For this comparison I took 8 crystals that contain iridium and calculated their transverse speed of sound, shear modulus, mean nearest-neighbour distance and bulk modulus with SevenNet-l3i5, using SevenNet.

| crystal | structure | transverse speed of sound (km/s) | shear modulus (GPa) | mean nearest-neighbour distance (Å) | bulk modulus (GPa) |
|---|---|---|---|---|---|
| CoRhIr2 | C2/m | 2.57 | 109.5 | 2.650 | 291.06 |
| Ir3Si | Cu3Au type | 2.27 | 92.0 | 2.706 | 345.60 |
| Lu4Zn2CuIr | R-3m | 1.50 | 25.1 | 2.939 | 83.59 |
| CoNiIrSi6 | I4mm | 2.29 | 33.6 | 2.344 | 167.16 |
| Co12PdIr3 | P-6m2 | 2.51 | 74.6 | 2.501 | 210.79 |
| AlIrO4 | I4_1md | 3.68 | 105.0 | 1.905 | 241.22 |
| SrCaIr2O6 | Amm2 | 2.72 | 61.3 | 2.112 | 148.43 |
| Al4CoNi2Ir | Pmmm | 2.68 | 56.9 | 2.514 | 181.70 |

I see a general tendency for the shear modulus to be higher when the bulk modulus is higher. It is a tendency, not a law. Ir3Si and CoRhIr2 break the pattern. With 345.60 GPa, Ir3Si has the higher bulk modulus (against 291.06 GPa for CoRhIr2), while its shear modulus of 92.0 GPa is lower than the 109.5 GPa of CoRhIr2.